Density, Poisson's ratio, transverse speed of sound and longitudinal speed of sound across crystals that contain tin

Calculations with MACE-MPA-0 in MACE supplied the density, Poisson's ratio, transverse speed of sound and longitudinal speed of sound shown for the 8 crystals that contain tin in this table.

```
crystal	density (g/cm³)	Poisson's ratio	transverse speed of sound (km/s)	longitudinal speed of sound (km/s)
Mg2TiSnO6 (R3)	4.6	0.289	4.042	7.42
ZrNi2Sn (P6_3/mmc)	8.5	0.295	3.018	5.59
CdSnTeSe (R3m)	6.4	0.337	1.493	3.01
Si5GeSn2C2 (Cm)	4.2	0.308	3.001	5.70
Si2SnS3O3 (P1)	3.1	0.262	2.468	4.35
In2Au2Sn (P-3m1)	10.0	0.428	0.828	2.34
GeSnS2 (P4/mmm)	4.7	0.327	2.364	4.66
Ge5Sn2Pb3 (I-4m2)	6.6	0.329	1.438	2.85
```

The highest density in the set belongs to In2Au2Sn (10.0 g/cm³), and the lowest belongs to Si2SnS3O3 (3.1 g/cm³). Crystals with a higher Poisson's ratio tend to have a higher density as well, though the trend is not strict. Not every pair follows it, however. For CdSnTeSe the Poisson's ratio is 0.337 and for ZrNi2Sn it is 0.295, so CdSnTeSe has the higher Poisson's ratio, but its density of 6.4 g/cm³ is lower than the 8.5 g/cm³ found for ZrNi2Sn.